Below are surface energy and mean nearest-neighbour distance of 18 films with (110) faces. They come from MACE-MPA-0 calculations run in MACE.

| crystal | crystal structure | film | surface energy (J/m²) | mean nearest-neighbour distance (Å) |
|---|---|---|---|---|
| NbNO(110) | I4_1md | 9.7 Å | 1.23 | 1.915 |
| TaNO(110) | C2/m | 7.4 Å | 0.78 | 1.919 |
| SnO2(110) | Pbcn | 7.3 Å | 1.20 | 2.025 |
| Sc2AlN3(110) | I4/mmm | 4.4 Å | 0.92 | 2.046 |
| RuS2(110) | Pa-3 | 5.9 Å | 1.65 | 2.217 |
| AlCoNi(110) | half-Heusler | 7.8 Å | 1.45 | 2.343 |
| SnS2(110) | I-42d | 15.2 Å | 0.42 | 2.387 |
| AlCo(110) | CsCl type | 6.0 Å | 2.09 | 2.428 |
| MnGaCo2(110) | Heusler | 8.1 Å | 1.98 | 2.455 |
| TiAlCo2(110) | P4/mmm | 6.2 Å | 1.89 | 2.462 |
| Al2CoCu(110) | P4/mmm | 6.0 Å | 1.50 | 2.463 |
| CoCu2(110) | I4/mmm | 5.2 Å | 1.68 | 2.471 |
| NiCu2Ag(110) | P4mm | 5.7 Å | 1.22 | 2.493 |
| InAgSe2(110) | I-42d | 6.4 Å | 0.29 | 2.583 |
| Ti2ZnPt(110) | P4mm | 6.8 Å | 1.42 | 2.628 |
| InAs(110) | zinc blende | 8.8 Å | 0.45 | 2.651 |
| Ti(110) | fcc | 5.7 Å | 1.82 | 2.687 |
| Mo(110) | bcc | 11.1 Å | 2.77 | 2.697 |

Mo(110) has the highest surface energy in the table, at 2.77 J/m². InAgSe2(110) has the lowest, at 0.29 J/m². Between the surface energy and the mean nearest-neighbour distance, this table shows no clear connection.